# Computed volume per atom and density of crystals of three elements

For 12 crystals of three elements, the volume per atom and density were calculated with CHGNet 0.3.0, using the chgnet package, and are given in the following table.

```
crystal          structure  volume per atom (Å³)  density (g/cm³)
Ti3NiO6                 R3                10.480             4.73
YAlO3                 R-3c                10.394             5.24
SrZrO3              I4/mcm                14.382             5.24
MgCd2O3               P3m1                15.520             5.30
In2SbAs                R3m                32.699             5.41
CaAgAs            P6_3/mmc                22.759             5.42
Sn3Se2S              P-3m1                26.838             5.63
AlIn3N4                 Pm                14.515             6.11
TaAsO4                Cmcm                13.982             6.33
HfPbO3    cubic perovskite                14.335            10.05
IrWO4              P-42_1m                11.579            10.52
Ta3SiGe5                C2                16.139            10.68
```

The highest density in the table belongs to Ta3SiGe5, with 10.68 g/cm³, and the lowest to Ti3NiO6, with 4.73 g/cm³. The volume per atom gives no reliable indication of the density in this set.

For any crystal, density follows from two quantities: the mean atomic mass and the volume per atom. Dividing the first, in u, by the second, in Å³, and multiplying by 1.6605 gives the density in g/cm³. With almost equal volume per atom, at 14.515 Å³ for AlIn3N4 and 14.335 Å³ for HfPbO3, the two crystals differ distinctly in density, at 6.11 g/cm³ and 10.05 g/cm³ respectively.